Calculated with PBEsol in GPAW: mean nearest-neighbour distance and work function for 17 films with (100) faces.

```
crystal          crystal structure                     film  mean nearest-neighbour distance (Å)  work function (eV)
TiVO4(100)                   I-4m2                    7.5 Å                                 1.82               4.660
RuB2(100)                     Pmmn                    7.1 Å                                 1.88               4.980
Mn2AlB2(100)                  Cmmm                    4.3 Å                                 2.00               4.638
Mn3BP2(100)                      –    8 Å, B at the surface                                 2.15               4.987
CoGe(100)                     C2/m                   17.0 Å                                 2.35               4.572
Ga3Co(100)                P4_2/mnm                    6.2 Å                                 2.37               4.334
ZrCuSiAs(100)               P4/nmm                    3.6 Å                                 2.45               4.764
YRu2Si2(100)                I4/mmm                    4.1 Å                                 2.46               4.412
AlSn2P3(100)                     –  12 Å, Al at the surface                                 2.48               4.704
Li2CdAg(100)                 F-43m                    6.9 Å                                 2.70               3.674
BaAg2As2(100)               I4/mmm                    9.0 Å                                 2.72               3.487
Hf4CuAg(100)                  C2/m                    5.7 Å                                 2.78               3.936
Zr2Hf2CuAu(100)               C2/m                   16.9 Å                                 2.83               3.938
LiMgPb2(100)                     –  11 Å, Li at the surface                                 3.05               3.669
KMg3Hg2Bi3(100)                  –   7 Å, Hg at the surface                                 3.05               4.379
MgInPb2(100)                     –  11 Å, In at the surface                                 3.17               3.989
In(100)                     I4/mmm                   15.4 Å                                 3.19               3.946
```

In(100) has the largest mean nearest-neighbour distance at 3.19 Å. TiVO4(100) has the smallest mean nearest-neighbour distance at 1.82 Å. On the whole, mean nearest-neighbour distance runs against work function: the larger the work function, the smaller the mean nearest-neighbour distance, with exceptions. Compare MgInPb2(100) and BaAg2As2(100). MgInPb2(100) has a larger work function (3.989 eV vs 3.487 eV), but its mean nearest-neighbour distance is larger: 3.17 Å vs 2.72 Å. KMg3Hg2Bi3(100) is another exception: its work function is larger than that of Li2CdAg(100) (4.379 eV against 3.674 eV), yet its mean nearest-neighbour distance is larger (3.05 Å against 2.70 Å). Ga3Co(100) and KMg3Hg2Bi3(100) have nearly equal work function (4.334 eV, 4.379 eV) but clearly different mean nearest-neighbour distance (2.37 Å, 3.05 Å).